Results for films with (010) faces: work function and density of states near the Fermi level

Listed below are 17 films with (010) faces with their work function and density of states near the Fermi level. All values were calculated with PBE in SIESTA. The crystal structures had been relaxed with PBEsol before these calculations were made.

\begin{tabular}{lrrrr}
\hline
crystal & crystal structure & film & work function (eV) & DOS within 0.2 eV of the Fermi level (states/eV per atom) \\
\hline
ZrPtGe2(010) & Pmn2\_1 & 6.2 Å & 3.61 & 0.57 \\
NbVS4(010) & Cmmm & 4.1 Å & 5.35 & 1.27 \\
CoNiSi2(010) & Pmc2\_1 & 5.7 Å & 4.03 & 0.75 \\
CuSe2(010) & Pnnm & 9.2 Å & 5.00 & 0.51 \\
NbPt2(010) & Immm & 5.9 Å & 4.21 & 1.12 \\
LaPt2SiGe(010) & Pmm2 & 15.1 Å & 3.83 & 0.50 \\
TiSi(010) & Cmmm & 12.4 Å & 3.32 & 0.66 \\
TaNb(010) & Cmmm & 11.6 Å & 4.20 & 1.36 \\
Ti3CN2(010) & C2/c & 4.5 Å & 3.48 & 0.42 \\
Pd5PtGe3(010) & Amm2 & 11.5 Å & 4.50 & 0.29 \\
NaMnH4(010) & Cmmm & 13.5 Å & 4.35 & 0.21 \\
Pd2SiGe(010) & P2\_1/m & 3.5 Å & 4.54 & 0.54 \\
Mn3AuPd2(010) & Cmmm & 6.0 Å & 4.18 & 0.59 \\
IrTe2(010) & C2/m & 8.0 Å & 4.75 & 0.46 \\
TiMoSi2(010) & P2\_1/m & 8.0 Å & 4.33 & 0.80 \\
TaNbAl6(010) & C2/m & 7.7 Å & 4.06 & 0.57 \\
Ti2CoPtSi2(010) & P2\_1/m & 5.6 Å & 4.34 & 0.95 \\
\hline
\end{tabular}

No clear relation between the work function and the density of states near the Fermi level can be seen in this table. A mean work function of 3.87 eV is found for the 4 crystals that contain titanium, compared with 4.35 eV for the rest.